## Calculated formation energy and elastic constant C13 for crystals that contain sulfur

In this example, VASP and PBEsol were used to calculate the formation energy and elastic constant C13 for 8 crystals that contain sulfur, and the results are collected in the table below.

| crystal | formation energy (eV/atom) | C13 (GPa) |
|---|---|---|
| Mg3Zn2CdS6 (P3m1) | -1.062 | 43.79 |
| ZnS (R3m) | -0.814 | 46.49 |
| Ce2ZrS6 (P-3m1) | -1.664 | 80.50 |
| LiYS2 (R-3m) | -1.910 | 25.39 |
| In2CuSbS2 (I-4m2) | -0.266 | 50.20 |
| Mg4CdSe3S2 (I-4m2) | -1.153 | 46.84 |
| MgTiS3 (R-3) | -1.331 | 53.85 |
| MgS (wurtzite) | -1.422 | 44.31 |

Among these crystals, In2CuSbS2 has the highest formation energy (-0.266 eV/atom). The lowest value, -1.910 eV/atom, is found for LiYS2. A first guess might be that elastic constant C13 and formation energy go together, but in this table they show no clear relation.

Whether all of these crystals can be made is not something these calculations show. Some of them exist only on paper.